The table below lists the band gap and effective hole mass of 6 crystals that contain lead, which we calculate with BLYP in SIESTA. We relax the crystal structures with PBEsol before these calculations. Unlike the other values, the mean atomic mass follows directly from the formula.

| crystal | structure | band gap (eV) | hole mass (mₑ) | mean atomic mass (u) |
|---|---|---|---|---|
| BaZr2PbO6 | Amm2 | 3.4 | 0.9 | 62.3 |
| SrZr2PbO6 | Amm2 | 3.3 | 0.7 | 57.3 |
| SrTi2PbO6 | Amm2 | 1.8 | 0.6 | 48.7 |
| SrHfTiPbO6 | Pmmm | 2.4 | 0.5 | 61.7 |
| CdPb6Se7 | R-3m | 0.5 | 0.2 | 136.3 |
| MgPb6Se7 | R-3m | 0.4 | 0.1 | 130.0 |

BaZr2PbO6 shows the largest effective hole mass in the table, at 0.9 mₑ, while MgPb6Se7 has the smallest, at 0.1 mₑ. In most cases, a larger effective hole mass goes together with a larger band gap. One departure is seen for SrTi2PbO6, whose effective hole mass of 0.6 mₑ is larger than the 0.5 mₑ of SrHfTiPbO6, while its band gap of 1.8 eV is smaller than the 2.4 eV of SrHfTiPbO6.

These results say nothing about whether every crystal here can actually be made. Some exist only on paper.